## Table of ionisation energy, electron affinity and band gap for films with (110) faces

This table holds ionisation energy, electron affinity and band gap for 9 films with (110) faces. The values come from PBEsol calculations in Quantum ESPRESSO.

| crystal | crystal structure | film | ionisation energy (eV) | electron affinity (eV) | band gap (eV) |
|---|---|---|---|---|---|
| NaCl(110) | rock salt | 11.9 Å | 6.3 | 1.903 | 4.361 |
| SiGe(110) | zinc blende | 15.7 Å, H-capped | 4.4 | 3.630 | 0.767 |
| NbGaO4(110) | C2/m | 3.6 Å | 7.6 | 4.103 | 3.459 |
| VCrO4(110) | Cmcm | 9.2 Å | 4.9 | 4.699 | 0.179 |
| RbBr(110) | rock salt | 14.5 Å | 5.5 | 1.713 | 3.784 |
| Sn(110) | diamond | 9.3 Å, H-capped | 4.5 | 3.983 | 0.531 |
| C(110) | diamond | 15.1 Å, H-capped | 3.0 | 0.980 | 2.014 |
| RbK2Cl3(110) | I4/mmm | 9.5 Å | 6.1 | 1.243 | 4.899 |
| Ba2CaMoO6(110) | Fm-3m | 8.9 Å | 5.2 | 3.259 | 1.921 |

- The electron affinity ranges from 0.980 eV for C(110) to 4.699 eV for VCrO4(110).
- Electron affinity and band gap mostly move in opposite directions here.
- One exception: NaCl(110) has a larger electron affinity than C(110) (1.903 eV against 0.980 eV), while its band gap is larger (4.361 eV against 2.014 eV).
- The tendency also fails for NbGaO4(110) and SiGe(110). Although the electron affinity of NbGaO4(110) is larger (4.103 eV against 3.630 eV), its band gap is larger (3.459 eV against 0.767 eV for SiGe(110)).
- Mean electron affinity: 4.020 eV for the 3 crystals that contain oxygen, 2.242 eV for the rest.